The table lists the bulk modulus and shear modulus of 9 crystals that contain caesium, calculated with PET-MAD-S 1.6 in UPET.

| crystal | bulk modulus (GPa) | shear modulus (GPa) |
|---|---|---|
| CsRbNaScF6 (P4_2/mmc) | 42.06 | 23.3 |
| CsRbCaZnBr6 (F-43m) | 26.25 | 12.8 |
| CsRbF2 (P4/mmm) | 26.19 | 12.5 |
| CsGeI2Cl (P4/mmm) | 21.44 | 12.3 |
| Cs3RbF4 (Im-3m) | 31.36 | 10.5 |
| CsPbBr3 (cubic perovskite) | 19.90 | 8.3 |
| CsI (CsCl type) | 11.92 | 8.0 |
| CsRbPdCl6 (F-43m) | 11.92 | 7.1 |
| CsSbSe2 (P2/c) | 11.74 | 4.0 |

The shear modulus tended to be higher where the bulk modulus was higher, with some exceptions. For Cs3RbF4 and CsRbF2, the relation was reversed: Cs3RbF4 had the higher bulk modulus (31.36 GPa, compared with 26.19 GPa), yet its shear modulus (10.5 GPa) was lower than that of CsRbF2 (12.5 GPa). The highest bulk modulus in the set belonged to CsRbNaScF6, at 42.06 GPa, while CsSbSe2 had the lowest bulk modulus, at 11.74 GPa. A mean bulk modulus of 33.20 GPa was found for the 3 crystals that contain fluorine, against 17.20 GPa for the others.

These results do not indicate whether every crystal can be made. Some of the structures exist only as theoretical proposals.